Films with (10-10) faces: work function and density of states near the Fermi level

Each row of the table belongs to one of 11 films with (10-10) faces and shows its work function and density of states near the Fermi level, as the unnamed code calculates them with r2SCAN. We use crystal structures that PBEsol relaxed beforehand.

```
crystal,crystal structure,film,work function (eV),DOS within 0.2 eV of the Fermi level (states/eV per atom)
Os(10-10),hcp,9.4 Å,5.1,0.924
CoCu2Au3Sn6(10-10),P-3m1,3.6 Å,4.6,0.559
Ta2NbN3(10-10),P-62c,9.0 Å,4.5,0.428
CuAu2Sn3(10-10),P-3m1,3.7 Å,4.5,0.490
TiNbAl2Ru4(10-10),R-3m,3.7 Å,4.2,0.809
ZrReSi(10-10),P-62m,18.0 Å,4.0,0.393
V2N3(10-10),P-3m1,7.2 Å,3.7,0.326
Ti3Nb3Bi2(10-10),R32,10.8 Å,3.7,0.888
Ba2SrPt3Sb3(10-10),R32,6.8 Å,3.1,0.388
Ti2CN(10-10),R-3m,3.5 Å,3.1,0.325
Zr2CN(10-10),R-3m,3.8 Å,2.4,0.360
```

When we move to crystals whose work function is larger, the density of states near the Fermi level mostly becomes higher too. The tendency does not hold for Ta2NbN3(10-10) and Ti3Nb3Bi2(10-10). Although Ta2NbN3(10-10) has a larger work function (4.5 eV against 3.7 eV), its density of states near the Fermi level is lower than that of Ti3Nb3Bi2(10-10) (0.428 states/eV per atom against 0.888 states/eV per atom). The comparison of V2N3(10-10) with Ba2SrPt3Sb3(10-10) shows the same kind of departure. With 3.7 eV against 3.1 eV, V2N3(10-10) has the larger work function, but its density of states near the Fermi level of 0.326 states/eV per atom is lower than that of Ba2SrPt3Sb3(10-10), which is 0.388 states/eV per atom. If we average over the 4 crystals that contain nitrogen, we obtain a work function of 3.4 eV. The remaining crystals give 4.2 eV. The work function ranges from 2.4 eV for Zr2CN(10-10) to 5.1 eV for Os(10-10).